### Results for crystals that contain molybdenum, elastic constant C44 and shear modulus

With PET-OMat-S in UPET, the elastic constant C44 and shear modulus were calculated for 17 crystals that contain molybdenum. The results are listed in the table.

| crystal | C44 (GPa) | shear modulus (GPa) |
|---|---|---|
| Ti3Cu2Mo (P4/mmm) | 38 | 38.43 |
| NbRuMo2O10 (P4mm) | 44 | 51.95 |
| AlMo4Se8 (F-43m) | 45 | 41.55 |
| TiPt2Mo5 (P-4m2) | 51 | 71.76 |
| W3MoN4 (P3m1) | 53 | 77.95 |
| Nb5Mo3 (R32) | 70 | 49.24 |
| AlMoN2 (P3m1) | 78 | 72.58 |
| Ni6MoSi6 (P6/mmm) | 109 | 103.00 |
| HfWMoC2 (R3m) | 116 | 122.98 |
| GaFeMo (I4mm) | 117 | 90.71 |
| Nb6MoN7 (R-3m) | 145 | 58.00 |
| HfMo2N3 (P-3m1) | 158 | 97.84 |
| NbWMoSi6 (I4mm) | 164 | 146.67 |
| Nb5MoN6 (P-6m2) | 176 | 169.16 |
| Cr2WMoN4 (P3m1) | 176 | 187.60 |
| Ru3Mo (Cu3Au type) | 194 | 138.53 |
| ZrHfMo4N6 (R3) | 203 | 152.25 |

Of all entries, the elastic constant C44 of ZrHfMo4N6 is highest (203 GPa). That of Ti3Cu2Mo is lowest (38 GPa). Crystals with a higher shear modulus mostly have a higher elastic constant C44 as well. This is a tendency, not a strict rule. One exception is W3MoN4 compared with Nb6MoN7: W3MoN4 has the higher shear modulus of the two (77.95 GPa against 58.00 GPa), yet its elastic constant C44 is lower (53 GPa against 145 GPa). The tendency is likewise broken by TiPt2Mo5 and Nb5Mo3. For TiPt2Mo5, a shear modulus of 71.76 GPa is obtained. For Nb5Mo3, 49.24 GPa is obtained. So TiPt2Mo5 has the higher shear modulus. Its elastic constant C44 of 51 GPa is still lower than that of Nb5Mo3 (70 GPa). Averaged over the 3 crystals that contain hafnium, the elastic constant C44 is 159 GPa. Averaged over the others, it is 104 GPa.